# Density, density of states near the Fermi level and volume per atom of crystals of two elements

Here we collect 8 crystals of two elements. For each, the density, density of states near the Fermi level and volume per atom were calculated with PBE, using Quantum ESPRESSO 7.5.

<table>
<tr><th>crystal</th><th>structure</th><th>density (g/cm³)</th><th>DOS within 0.2 eV of the Fermi level (states/eV per atom)</th><th>volume per atom (Å³)</th></tr>
<tr><td>MnAu4</td><td>I4/m</td><td>16.2</td><td>0.32</td><td>17.27</td></tr>
<tr><td>LiPt</td><td>CsCl type</td><td>13.1</td><td>0.36</td><td>12.82</td></tr>
<tr><td>Pt2Si</td><td>P6_3/mmc</td><td>15.3</td><td>0.39</td><td>15.13</td></tr>
<tr><td>Pt3Ge2</td><td>Cmcm</td><td>14.6</td><td>0.42</td><td>16.59</td></tr>
<tr><td>Mg2Bi</td><td>I4/mmm</td><td>5.5</td><td>0.44</td><td>25.94</td></tr>
<tr><td>MgPb</td><td>P4/mmm</td><td>7.3</td><td>0.45</td><td>26.47</td></tr>
<tr><td>Ti2N</td><td>rutile</td><td>4.9</td><td>0.50</td><td>12.41</td></tr>
<tr><td>Zr3Se</td><td>P6_322</td><td>6.2</td><td>0.69</td><td>23.56</td></tr>
</table>

There is a general tendency for the density to be lower in crystals whose density of states near the Fermi level is higher. Not every pair follows this. Although Pt2Si has a higher density of states near the Fermi level than LiPt (0.39 states/eV per atom against 0.36 states/eV per atom), its density is higher (15.3 g/cm³ against 13.1 g/cm³). The highest density in the table belongs to MnAu4 (16.2 g/cm³). The lowest density belongs to Ti2N (4.9 g/cm³). The 3 crystals that contain platinum have a mean density of 14.3 g/cm³, while the others have a mean of 8.0 g/cm³.

The volumes here come from PBE, which usually gives slightly larger values than measurement and hence slightly lower densities.